Calculated outward shift of the neighbours and defect formation energy for 9 phosphorus vacancies in crystals that contain phosphorus (PET-OMat-S, UPET).

```
crystal      crystal structure                                                               defect  mean outward shift of neighbours (Å)  defect formation energy (eV)
AlGaPN                    Pmm2                                          P vacancy, cell of 31 atoms                                -0.212                         1.266
AgP2                    P2_1/c                            P vacancy (5-fold site), cell of 23 atoms                                 0.089                         1.336
Al2In5P5N2                Imm2                            P vacancy (site 5 of 5), cell of 27 atoms                                -0.215                         1.605
GaP                       R-3m                                          P vacancy, cell of 27 atoms                                 0.019                         1.777
K4ZnP2                    R-3m  P vacancy, +1% biaxial strain in the (0001) plane, cell of 27 atoms                                -0.263                         2.201
Al3In3As2P4                 Cm                            P vacancy (site 3 of 4), cell of 35 atoms                                -0.131                         2.394
AlInSbP                   P3m1                                          P vacancy, cell of 35 atoms                                -0.196                         2.517
Ga2AsP                      C2                            P vacancy (site 1 of 3), cell of 35 atoms                                -0.126                         3.120
Al2AsP                     R3m                            P vacancy (site 2 of 2), cell of 31 atoms                                -0.083                         3.893
```

- The P vacancy in Al2AsP has the highest defect formation energy, at 3.893 eV. The P vacancy in AlGaPN has the lowest, at 1.266 eV.
- The outward shift of the neighbours does not follow the defect formation energy in any obvious way across these crystals.
- For the 3 entries that contain arsenic, the mean defect formation energy comes to 3.136 eV, against 1.784 eV for the others.

Defects are neutral. Energies refer to atoms exchanged with the pure elements.